# Crystals of space group Pna2_1: lattice parameter c, density and band gap

This file holds lattice parameter c, density and band gap for 6 crystals of space group Pna2_1. The values come from HSE06 calculations run in the unnamed code.

```
crystal,c (Å),density (g/cm³),band gap (eV)
CdSiN2,5.2417,5.928,2.85
CdHgS2,6.8081,6.083,1.29
ZnP2,5.0233,3.525,2.22
CdP2,5.2076,4.114,2.11
ZnHgSe2,6.8724,6.745,1.01
CdGeN2,5.4164,6.772,2.30
```

- The table shows a trend. Where the lattice parameter c is larger, the density is mostly higher.
- CdHgS2 is an exception. Its lattice parameter c is larger than that of CdGeN2 (6.8081 Å against 5.4164 Å). Yet its density is lower: 6.083 g/cm³ against 6.772 g/cm³.
- The highest density belongs to CdGeN2 (6.772 g/cm³). The lowest density belongs to ZnP2 (3.525 g/cm³).